Films that contain gallium: calculated surface energy, minimum direct gap, ionisation energy and electron affinity

This table gives the surface energy, minimum direct gap, ionisation energy and electron affinity of 11 films that contain gallium. Every value was computed with PBE using VASP 6.6.1.

<table>
<tr><th>crystal</th><th>crystal structure</th><th>film</th><th>surface energy (J/m²)</th><th>minimum direct gap (eV)</th><th>ionisation energy (eV)</th><th>electron affinity (eV)</th></tr>
<tr><td>TaGaO4(010)</td><td>Pmc2_1</td><td>15.0 Å</td><td>0.314</td><td>2.878</td><td>7.576</td><td>4.71</td></tr>
<tr><td>Ga2O3(100)</td><td>C2/m</td><td>6.1 Å</td><td>0.421</td><td>2.058</td><td>7.034</td><td>4.99</td></tr>
<tr><td>Ga3InP4(11-20)</td><td>P3m1</td><td>4.0 Å</td><td>0.464</td><td>2.031</td><td>5.726</td><td>3.76</td></tr>
<tr><td>Ga3InN4(010)</td><td>Cm</td><td>8.3 Å</td><td>1.398</td><td>1.015</td><td>5.555</td><td>4.54</td></tr>
<tr><td>Al3Ga2As5(100)</td><td>I-4m2</td><td>4.1 Å</td><td>0.521</td><td>1.758</td><td>5.472</td><td>3.71</td></tr>
<tr><td>GaIn3N4(010)</td><td>Cm</td><td>3.5 Å</td><td>0.994</td><td>1.377</td><td>5.375</td><td>4.20</td></tr>
<tr><td>CsRbGa2S4(100)</td><td>C2</td><td>17.7 Å</td><td>0.166</td><td>2.598</td><td>5.053</td><td>2.46</td></tr>
<tr><td>GaSb(11-20)</td><td>wurtzite</td><td>6.6 Å</td><td>0.404</td><td>0.976</td><td>4.926</td><td>4.36</td></tr>
<tr><td>Ga3In2As5(100)</td><td>Imm2</td><td>8.4 Å</td><td>0.487</td><td>0.949</td><td>4.924</td><td>3.98</td></tr>
<tr><td>AlGaAsN(11-20)</td><td>P3m1</td><td>9.0 Å</td><td>0.041</td><td>0.274</td><td>4.769</td><td>4.62</td></tr>
<tr><td>AlGa2Sb2As(010)</td><td>Imm2</td><td>8.6 Å</td><td>0.489</td><td>0.779</td><td>4.664</td><td>3.91</td></tr>
</table>

Between surface energy and electron affinity, the table shows no evident link. Values of surface energy range from 0.041 J/m² for AlGaAsN(11-20) up to 1.398 J/m² for Ga3InN4(010).